This entry collects band gap and formation energy of 9 crystals that contain tellurium. We calculated everything with r2SCAN, using VASP 6.6.1.

```
crystal,structure,band gap (eV),formation energy (eV/atom)
LaCuTeO,P4/nmm,1.5,-2.12
K2Te,antifluorite,2.6,-1.22
YAgTe2,P-42_1m,1.1,-1.11
Cd4Hg2TeSe5,P3m1,0.0,-0.55
NaBiTe2,P3m1,1.2,-0.49
CdHgTeSe,I-4m2,0.0,-0.42
Al3In5Te8,C2,0.2,-0.37
In2GeTe2S2,I-4m2,0.0,-0.24
Hg6Te3SeS2,Pmmm,0.0,-0.01
```

If we group the 3 crystals that contain selenium on their own, their band gap averages 0.0 eV. The others average 1.1 eV. Formation energy and band gap tend to move in opposite directions here: where the formation energy is higher, the band gap is mostly smaller. Compare Al3In5Te8 with Cd4Hg2TeSe5: formation energy is -0.37 eV/atom and -0.55 eV/atom, band gap is 0.2 eV and 0.0 eV. So Al3In5Te8 has the higher formation energy but the larger band gap.